Crystals of space group Pm, shear modulus, mean nearest-neighbour distance and transverse speed of sound from calculation

Listed are 10 crystals of space group Pm with their shear modulus, mean nearest-neighbour distance and transverse speed of sound, as calculated with MACE-MPA-0 in MACE. Mean atomic masses derive from the formulas, not from the calculations.

```
crystal        mean atomic mass (u)  shear modulus (GPa)  mean nearest-neighbour distance (Å)  transverse speed of sound (km/s)
MgCdCu4Si2Se8                 67.43                19.97                                2.390                             2.022
NbPt4MoSi6                    94.81                85.01                                2.453                             2.848
Ti2V2CN                       37.27               100.11                                2.019                             4.367
Ca4Se3SO12                    31.06                28.17                                1.826                             2.847
Ti5NiSiPbB                    60.46                68.31                                2.455                             3.218
Fe2TeSeS2                     63.73                63.82                                2.304                             3.103
NiPd3Pt4Si8                   86.43                67.14                                2.416                             2.621
NiAgPt2Si4                    83.63                43.91                                2.400                             2.171
Ti4Ni3PdSi4                   48.86                84.47                                2.418                             3.774
NbSi2GeO8                     29.14               139.36                                1.860                             5.247
```

The transverse speed of sound ranges from 2.022 km/s for MgCdCu4Si2Se8 to 5.247 km/s for NbSi2GeO8. In most cases the transverse speed of sound is higher where the shear modulus is higher.

The tendency does not hold for NbPt4MoSi6 and Ti5NiSiPbB: the shear modulus of NbPt4MoSi6 is higher (85.01 GPa against 68.31 GPa), while its transverse speed of sound is lower (2.848 km/s against 3.218 km/s). Crystals that contain platinum, 3 in number, average a transverse speed of sound of 2.547 km/s, the others 3.511 km/s.